For 10 crystals that contain carbon we compute the density and mean nearest-neighbour distance with rev-vdW-DF2, using VASP 6.6.1, and collect the results in the table below. We derive the mean atomic mass from the formula alone, not from the calculations.

```
crystal,structure,mean atomic mass (u),density (g/cm³),mean nearest-neighbour distance (Å)
Hf2Si3C5,R3m,50.1,6.64,1.8517
Si2SnC3,P3m1,35.2,4.61,1.8850
Si7GeC4,P3m1,26.4,3.38,1.9771
Ge3C2,R3m,48.4,5.39,1.9902
TaSi6Ge2C5,R3m,39.6,4.86,2.0541
Ga4C,P-43m,58.2,5.90,2.0546
Ti4CN2,I-4m2,33.1,5.00,2.0731
TiTaNbC3,P3m1,59.6,9.10,2.2036
Au2Rh2TeC,P4mm,123.2,11.56,2.3168
Tl2HgC2,P-3m1,126.7,11.18,2.4752
```

As a rule, though not without exception, the crystals with the higher density also show the higher mean atomic mass. Compare Hf2Si3C5 with Ga4C. The density of Hf2Si3C5 is higher (6.64 g/cm³ against 5.90 g/cm³), while its mean atomic mass is lower (50.1 u against 58.2 u). The heavier atoms of Ga4C would by themselves make it denser than Hf2Si3C5. The room they take up reverses this: the volume per atom is 16.364 Å³ for Ga4C and 12.528 Å³ for Hf2Si3C5. For the density, Au2Rh2TeC marks the upper end of the table at 11.56 g/cm³, and Si7GeC4 marks the lower end at 3.38 g/cm³.